Below are mean nearest-neighbour distance, electron mean free path at 300 K and electron–phonon coupling constant of 10 crystals of space group P4/nmm, calculated with PBEsol using the unnamed plane-wave code.

| crystal | mean nearest-neighbour distance (Å) | electron mean free path at 300 K (nm) | electron–phonon coupling λ |
|---|---|---|---|
| TiNbC2 | 2.1412 | 6.2 | 0.51 |
| TiCu | 2.5645 | 6.7 | 0.29 |
| TiV2N | 2.1032 | 3.6 | 0.47 |
| HfTiN2 | 2.0969 | 3.4 | 1.02 |
| TiAu | 2.7023 | 9.1 | 0.23 |
| ScHfAl | 2.9211 | 3.3 | 0.41 |
| ScHfN2 | 2.2028 | 10.2 | 0.42 |
| ZrTiN2 | 2.1134 | 3.2 | 1.08 |
| TiTa2N | 2.2092 | 4.5 | 0.51 |
| Zr2CN | 2.2752 | 11.4 | 0.36 |

Crystals with a larger mean nearest-neighbour distance mostly have a smaller electron–phonon coupling constant. ScHfAl and TiCu go against this: ScHfAl has the larger mean nearest-neighbour distance (2.9211 Å vs 2.5645 Å), yet its electron–phonon coupling constant is larger (0.41 vs 0.29).